Effective hole mass, effective electron mass and band gap of crystals of space group Cm: calculated values

For each of 12 crystals of space group Cm, the effective hole mass, effective electron mass and band gap were calculated with PBE using GPAW and are given in the table below. Before these calculations, all structures had been relaxed with PBEsol.

```
crystal         hole mass (mₑ)  electron mass (mₑ)  band gap (eV)
Ga3In3As2P4              0.118                 0.1            0.4
AlGa2As3                 0.129                 0.1            0.8
Zn3Cd3Te5S               0.208                 0.1            0.7
Al3InSbAs3               0.164                 0.1            0.7
Mg3Zn6Cd3Se4S8           0.479                 0.2            1.5
Cu4I3Cl                  0.498                 0.2            0.7
Al3Ga2Sb2As3             0.162                 0.2            0.9
K4AgAuSbAs               1.441                 0.3            1.1
Al3InB2P6                0.390                 0.3            0.5
Si3SnC4                  0.673                 0.4            2.0
NaLuC4                   3.487                 0.9            2.2
Sc2AlBiO6                1.235                 1.1            1.8
```

Most crystals with a larger effective hole mass also show a larger band gap. The tendency does not hold for Al3InB2P6 and AlGa2As3. Although Al3InB2P6 has the larger effective hole mass, 0.390 mₑ against 0.129 mₑ, its band gap of 0.5 eV is smaller than the 0.8 eV of AlGa2As3. The 3 crystals that contain indium have a mean band gap of 0.5 eV. The others average 1.3 eV. The extremes of band gap are 2.2 eV for NaLuC4 and 0.4 eV for Ga3In3As2P4. As a rule, PBE band gaps fall short of measured band gaps.